# Values of density of states near the Fermi level and Fermi velocity across crystals of three elements

For this entry we calculated the density of states near the Fermi level and Fermi velocity of 10 crystals of three elements, using AM05 as implemented in ABINIT 10.8.3. The atomic positions and cell shapes used here were obtained earlier with PBEsol. The mean atomic mass column is taken from the formula, not from any of the runs.

```
crystal	structure	DOS within 0.2 eV of the Fermi level (states/eV per atom)	mean atomic mass (u)	mean Fermi velocity (×10⁵ m/s)
AlCu2Mo	F-43m	1.142	62.5	2.0
VWN2	P-3m1	0.481	65.7	5.0
TaInS2	P-6m2	0.312	90.0	5.1
NaInO	P4/mmm	0.211	51.3	6.0
InAuO	P4/mmm	0.326	109.3	6.3
InAgO	P4/mmm	0.184	79.6	6.5
WMoN2	P-3m1	0.433	77.0	7.4
Li2AlPd	F-43m	0.366	36.8	8.5
Li2GaPd	F-43m	0.358	47.5	8.6
Li2InPd	F-43m	0.369	58.8	8.9
```

No crystal in the table has a density of states near the Fermi level above that of AlCu2Mo (1.142 states/eV per atom) or below that of InAgO (0.184 states/eV per atom). We see no clear connection between the mean atomic mass and the density of states near the Fermi level in these crystals. Do not expect a clean trend down the group here: in Li2AlPd 0.366 states/eV per atom, Li2GaPd 0.358 states/eV per atom, Li2InPd 0.369 states/eV per atom the density of states near the Fermi level neither rises nor falls throughout.